The net spin moments per atom of 14 crystals that contain oxygen were calculated with PBEsol in FLEUR and are tabulated below. Before these calculations, each structure was relaxed with PBE. The mean atomic mass comes straight from the formula. It is not an output of the calculations.

```
crystal                    net moment per atom (μB)  mean atomic mass (u)
BaRuO3 (cubic perovskite)                      0.39                 57.28
BaYCuAgO5 (P4mm)                               0.00                 53.07
Ba2TiRuO6 (Fm-3m)                              0.20                 51.96
TaNiO4 (Cmmm)                                  0.20                 50.61
VWO4 (P2_1/c)                                  0.36                 49.80
Sr2RhO4 (I4/mmm)                               0.15                 48.88
TaFeGe2O6 (Fm-3m)                              0.10                 47.80
TiFe2BiO6 (R3)                                 0.02                 46.45
CuCrO2 (R-3m)                                  0.75                 36.88
YTi4Cu3O12 (Im-3)                              0.10                 33.15
FeNiO3 (R-3)                                   0.00                 32.51
TiVO3 (R-3)                                    0.26                 29.36
NaLiFe4O6 (P-3m1)                              1.50                 29.11
LiNiO2 (R-3m)                                  0.25                 24.41
```

Look at the net spin moment per atom and mean atomic mass columns side by side. No clear trend appears in this set.